Calculated band gap and density in crystals that contain oxygen

The table lists band gap and density for 9 crystals that contain oxygen. All values were calculated with r2SCAN in GPAW.

| crystal | structure | band gap (eV) | density (g/cm³) |
|---|---|---|---|
| Ca3ZnO4 | Pm-3m | 1.687 | 4.0 |
| Mg3NiO4 | Pm-3m | 2.795 | 4.4 |
| ZrHfTi6O16 | Pmmm | 2.366 | 5.1 |
| SnPbSb2Cl2O4 | Amm2 | 2.225 | 6.3 |
| Sr2HfTiO6 | P4mm | 3.065 | 6.3 |
| CaZrTiPbO6 | I-4 | 2.896 | 6.3 |
| GeSn3O8 | Immm | 1.849 | 6.8 |
| BaZrHfPbO6 | I-4 | 3.809 | 8.2 |
| Hf3NbO8 | Amm2 | 0.000 | 9.6 |

Across this table, knowing the density of a crystal says little about its band gap. Crystals that contain hafnium number 4. Their density averages 7.3 g/cm³. The rest average 5.6 g/cm³. The density ranges from 4.0 g/cm³ for Ca3ZnO4 to 9.6 g/cm³ for Hf3NbO8. Not every crystal listed here is known to be makeable. Some exist only as calculated structures.